Crystals of space group Fd-3m, calculated mean nearest-neighbour distance and density

For 8 crystals of space group Fd-3m, mean nearest-neighbour distance and density were calculated with SevenNet-l3i5 using SevenNet and are tabulated below. The mean atomic mass column comes from the formula alone.

```
crystal	mean atomic mass (u)	mean nearest-neighbour distance (Å)	density (g/cm³)
Co	58.93	2.43	8.511
Co3O4	34.40	1.94	5.910
SnS2	60.94	2.60	4.147
Lu2Mn2O7	51.98	1.99	7.832
Sn2Bi2O7	69.76	2.16	8.223
CuO2	31.85	1.94	4.548
Ti2Bi2O7	56.88	2.07	7.370
La2Mn2O7	45.43	2.06	5.912
```

In most cases a crystal with a higher mean atomic mass also has a larger mean nearest-neighbour distance. Compared with La2Mn2O7, Lu2Mn2O7 has the higher mean atomic mass (51.98 u against 45.43 u), yet its mean nearest-neighbour distance of 1.99 Å is smaller than the 2.06 Å of La2Mn2O7.